The table lists distance to the site's neighbours and maximum gap near the Fermi level for 10 point defects in crystals that contain boron. I calculated every value with PBEsol, running Quantum ESPRESSO.

```
crystal     crystal structure                      defect  mean distance to neighbours (Å)  max. gap near the Fermi level (eV)
BaAlBO3F2               P-62c   K-doped, cell of 48 atoms                           2.9511                               6.221
GaBP2                    P3m1  Ge-doped, cell of 36 atoms                           2.2821                               0.239
SiB3                     Imma  Ge-doped, cell of 32 atoms                           2.1126                               0.915
Mg3B2O6                  Pnnm                    12.5% Hg                           2.0467                               3.436
AlBN2                   P-4m2  Si-doped, cell of 32 atoms                           2.0164                               1.399
B3As2P                   Imm2   S-doped, cell of 30 atoms                           1.9955                               0.994
BP                zinc blende   S-doped, cell of 54 atoms                           1.9751                               1.054
K3Ta3B2O12              P-62m  Zn-doped, cell of 40 atoms                           1.8148                               2.866
Al3B5N8                    Cm   C-doped, cell of 32 atoms                           1.5854                               1.731
Al3B4N7                   R3m                     4.76% C                           1.5367                               2.520
```

The distance to the site's neighbours and the maximum gap near the Fermi level don't seem to be related in any clear way here.